Crystals of space group P-4m2 that contain platinum compared by elastic constant C44, lattice parameter a and elastic constant C13

The table lists elastic constant C44, lattice parameter a and elastic constant C13 for 6 crystals of space group P-4m2 that contain platinum, calculated at the SevenNet-l3i5 level with SevenNet.

| crystal | C44 (GPa) | a (Å) | C13 (GPa) |
|---|---|---|---|
| CoNi3PdPt3 | 110 | 3.792 | 214.8 |
| Fe3Pd3Pt2 | 36 | 3.781 | 106.0 |
| MnCoNi3Pt3 | 118 | 3.746 | 179.7 |
| MnFeNi3Pt3 | 86 | 3.739 | 216.2 |
| FeCoNi3Pt3 | 117 | 3.729 | 230.6 |
| Fe3Ni3Pt2 | 71 | 3.649 | 152.2 |

Extremes of lattice parameter a: CoNi3PdPt3 at 3.792 Å and Fe3Ni3Pt2 at 3.649 Å. Across the table, the elastic constant C13 gives little indication of the lattice parameter a.